### Computed lattice parameter c and volume per atom of crystals of space group R32 that contain gold

The table below lists the lattice parameter c and volume per atom of 6 crystals of space group R32 that contain gold, calculated with r2SCAN in VASP. The mean atomic mass column was taken from the formula, not from the calculations.

```
crystal     c (Å)  mean atomic mass (u)  volume per atom (Å³)
AgAu5     14.5487                 182.1                 17.55
Au5Pd     14.4974                 181.9                 17.14
Au5Sn     14.5310                 183.9                 18.42
InAu6Bi5  16.7678                 195.1                 25.21
Mg5Au     14.6722                  53.1                 19.84
In5Au6Bi  16.7467                 163.7                 22.97
```

Crystals with a larger volume per atom generally had a larger lattice parameter c as well. Au5Sn and AgAu5 went against this trend. Au5Sn had the larger volume per atom of the two (18.42 Å³ against 17.55 Å³), yet its lattice parameter c was smaller: 14.5310 Å against 14.5487 Å. InAu6Bi5 came out with the largest lattice parameter c, 16.7678 Å. At the other end, Au5Pd gave 14.4974 Å.